A table of density of states near the Fermi level, surface energy and work function for films with (100) faces

This table collects calculated values for 20 films with (100) faces. The properties shown are density of states near the Fermi level, surface energy and work function, and every value comes from PBE calculations in GPAW.

| crystal | crystal structure | film | DOS within 0.2 eV of the Fermi level (states/eV per atom) | surface energy (J/m²) | work function (eV) |
|---|---|---|---|---|---|
| TaW(100) | Cmmm | 8.1 Å | 1.04 | 3.37 | 3.97 |
| NbMo5(100) | P2/m | 8.3 Å | 0.87 | 3.10 | 3.95 |
| WMoSi4(100) | P4/nmm | 4.8 Å | 0.87 | 2.59 | 4.84 |
| TiMo(100) | Cmmm | 4.8 Å | 1.43 | 2.42 | 3.53 |
| Pt3W(100) | I4/mmm | 7.8 Å | 0.65 | 2.39 | 5.42 |
| LuNi2B2C(100) | I4/mmm | 6.9 Å | 0.53 | 2.24 | 4.29 |
| Ni4Pt3(100) | C2/m | 10.7 Å | 1.63 | 2.03 | 5.18 |
| ZrGe(100) | Pnma | 7.1 Å | 0.53 | 1.97 | 2.79 |
| MoSiGe(100) | Pmn2_1 | 3.4 Å | 0.60 | 1.83 | 4.47 |
| Co3Ag(100) | I4/mmm | 7.4 Å | 1.12 | 1.64 | 4.54 |
| NiPdSi2(100) | Pmn2_1 | 6.8 Å | 0.40 | 1.49 | 4.62 |
| MoP2(100) | C2/m | 3.7 Å | 0.66 | 1.40 | 4.62 |
| NbWO4(100) | Cmmm | 10.6 Å | 0.48 | 1.39 | 4.52 |
| ZrCuSiAs(100) | P4/nmm | 3.7 Å | 0.56 | 1.39 | 4.68 |
| HfGaNi2As(100) | I4mm | 3.8 Å | 0.57 | 1.26 | 3.88 |
| LiAl3(100) | I4/mmm | 10.1 Å | 0.40 | 0.89 | 4.04 |
| AlCu(100) | C2/m | 4.3 Å | 0.26 | 0.86 | 4.41 |
| Zn2Al5(100) | C2/m | 9.4 Å | 0.43 | 0.81 | 3.98 |
| Na2Au3(100) | Immm | 7.1 Å | 0.37 | 0.60 | 4.02 |
| B3AsN2(100) | C2/m | 16.2 Å | 0.13 | 0.19 | 4.77 |

Of all the crystals in the table, Ni4Pt3(100) has the highest density of states near the Fermi level, at 1.63 states/eV per atom, and B3AsN2(100) has the lowest density of states near the Fermi level, at 0.13 states/eV per atom. In this table, a higher surface energy mostly comes with a higher density of states near the Fermi level. We should read this as a tendency, since not every pair of crystals follows it. One exception is given by LuNi2B2C(100) and MoP2(100), with values of surface energy of 2.24 J/m² and 1.40 J/m² and values of density of states near the Fermi level of 0.53 states/eV per atom and 0.66 states/eV per atom. Here the crystal with the higher surface energy, LuNi2B2C(100), has the lower density of states near the Fermi level. It is instructive to compare TiMo(100) with Pt3W(100). Their surface energy is almost the same (2.42 J/m² and 2.39 J/m²), yet the density of states near the Fermi level is 1.43 states/eV per atom for TiMo(100) and 0.65 states/eV per atom for Pt3W(100). It helps to compare groups. Among the 3 crystals that contain aluminium, the density of states near the Fermi level averages 0.36 states/eV per atom, whereas the remaining crystals average 0.73 states/eV per atom.